Using VASP at the PBEsol level, I obtained the formation energy and maximum atomic spin moment for 8 crystals that contain niobium, as tabulated below.

```
crystal            formation energy (eV/atom)  max. spin moment of an atom (μB)
Nb2VSnO8 (Imm2)                       -2.3805                             1.875
TiNb2VO8 (Cm)                         -2.7163                             1.634
NbCo3Ru2 (P3m1)                        0.1883                             1.255
TiNbAl2Co8 (P3m1)                     -0.3221                             0.691
Ta2NbVSe16 (I422)                     -0.5281                             0.549
ZrHfTiNbO8 (Pm)                       -3.2062                             0.484
NbCo2Pt (P4/mmm)                      -0.4028                             0.450
TiNbCo8W2 (R3m)                       -0.1448                             0.422
```

I find the highest formation energy for NbCo3Ru2 and the lowest for ZrHfTiNbO8, at 0.1883 eV/atom and -3.2062 eV/atom respectively. Sorting the crystals by maximum atomic spin moment reveals no clear pattern in the formation energy. Averaged over the 3 crystals that contain oxygen, the formation energy is -2.7677 eV/atom. The remaining crystals average -0.2419 eV/atom.